# Table of defect formation energy, outward shift of the neighbours and maximum shift of a host atom for aluminium vacancies

I calculated defect formation energy, outward shift of the neighbours and maximum shift of a host atom for 7 aluminium vacancies with PET-OMat-S, using UPET. The results are collected in the table below.

| crystal | crystal structure | defect | defect formation energy (eV) | mean outward shift of neighbours (Å) | max. shift of a host atom (Å) |
|---|---|---|---|---|---|
| Al2AsP | R3m | Al vacancy (next to 1 As and 3 P), cell of 27 atoms | 4.89 | -0.04 | 0.14 |
| Al6Sb2As3P | Cm | Al vacancy (site 2 of 6), cell of 35 atoms | 3.43 | -0.29 | 0.73 |
| AlGaAg2Te4 | I-4 | Al vacancy, cell of 31 atoms | 2.59 | -0.21 | 0.26 |
| AlSb | wurtzite | Al vacancy, +0.8% biaxial strain in the (0001) plane, cell of 35 atoms | 2.48 | -0.24 | 0.25 |
| Al2Cu | Pmmm | Al vacancy (next to 8 Al and 4 Cu), cell of 35 atoms | 0.50 | -0.05 | 0.24 |
| Al | P6_3/mmc | Al vacancy (site 1 of 2), cell of 47 atoms | 0.49 | -0.03 | 0.03 |
| AlRh | CsCl type | Al vacancy, cell of 31 atoms | 0.05 | 0.01 | 0.06 |

As a rule, the maximum shift of a host atom is smaller where the outward shift of the neighbours is larger, though not in every case. An exception is the Al vacancy in AlGaAg2Te4: its outward shift of the neighbours (-0.21 Å) is larger than that of the Al vacancy in AlSb (-0.24 Å), yet its maximum shift of a host atom (0.26 Å) is larger than that of the Al vacancy in AlSb (0.25 Å). The largest value of maximum shift of a host atom in this set, 0.73 Å, is that of the Al vacancy in Al6Sb2As3P. The smallest, 0.03 Å, is that of the Al vacancy in Al. The pure elements serve as the source and sink of exchanged atoms, and the defects are neutral.